### Band gap and electron affinity of films with (110) faces, calculated values

The following table gives band gap and electron affinity for 10 films with (110) faces. The values were obtained from TPSS calculations performed with VASP 6.6.1. Prior to these calculations, all structures were relaxed using PBE.

```json
[
  {"crystal": "GaSb(110)", "crystal structure": "zinc blende", "film": "17.6 Å", "band gap (eV)": 0.424, "electron affinity (eV)": 4.0},
  {"crystal": "Li2BrCl(110)", "crystal structure": "P4/mmm", "film": "21.4 Å", "band gap (eV)": 5.616, "electron affinity (eV)": 1.3},
  {"crystal": "MgSiN2(110)", "crystal structure": "I-42d", "film": "6.5 Å", "band gap (eV)": 2.422, "electron affinity (eV)": 2.8},
  {"crystal": "HgSe(110)", "crystal structure": "zinc blende", "film": "6.6 Å", "band gap (eV)": 0.774, "electron affinity (eV)": 4.6},
  {"crystal": "SiS2(110)", "crystal structure": "I-42d", "film": "9.5 Å", "band gap (eV)": 2.611, "electron affinity (eV)": 4.2},
  {"crystal": "NbN(110)", "crystal structure": "I4_1md", "film": "6.2 Å", "band gap (eV)": 0.193, "electron affinity (eV)": 2.6},
  {"crystal": "RbAu(110)", "crystal structure": "CsCl type", "film": "17.8 Å", "band gap (eV)": 0.761, "electron affinity (eV)": 2.6},
  {"crystal": "Pb2TeS(110)", "crystal structure": "P4/mmm", "film": "12.6 Å", "band gap (eV)": 0.742, "electron affinity (eV)": 3.8},
  {"crystal": "Cs2PtI2Br4(110)", "crystal structure": "–", "film": "8 Å, I at the surface", "band gap (eV)": 1.139, "electron affinity (eV)": 4.7},
  {"crystal": "V2Cd2O7(110)", "crystal structure": "C2/m", "film": "5.5 Å", "band gap (eV)": 2.633, "electron affinity (eV)": 4.6}
]
```

For these crystals, electron affinity and band gap vary largely independently of one another.